For each of 12 crystals of space group Pm-3n the table gives lattice parameter a and elastic constant C44 from SevenNet-0 calculations run in SevenNet.

```
crystal   a (Å)  C44 (GPa)
Ta3Sb    5.3024       76.8
Nb3Sb    5.3124       63.1
ReMo3    5.0218       58.5
V3Ni     4.6794       43.3
Nb3Co    5.0773       41.6
Nb3Hg    5.3107       34.2
Nb3Ni    5.1062       32.5
Ta3Au    5.2485       30.4
Nb3Bi    5.3977       18.2
MgZr3    5.6622        9.7
ZnPd3O4  5.7616        7.6
Zr3Tl    5.6904        5.6
```

- The elastic constant C44 ranges from 5.6 GPa for Zr3Tl to 76.8 GPa for Ta3Sb.
- A larger lattice parameter a generally goes with a lower elastic constant C44 here, though not in every case.
- The tendency fails for Nb3Sb compared with Nb3Ni. Its lattice parameter a is larger (5.3124 Å against 5.1062 Å), but its elastic constant C44 is higher (63.1 GPa against 32.5 GPa).
- Ta3Sb is another exception: its lattice parameter a is larger than that of V3Ni (5.3024 Å against 4.6794 Å), yet its elastic constant C44, 76.8 GPa, is higher than the 43.3 GPa of V3Ni.
- Close in lattice parameter a (5.3124 Å, 5.3107 Å), Nb3Sb and Nb3Hg are clearly apart in elastic constant C44 (63.1 GPa, 34.2 GPa).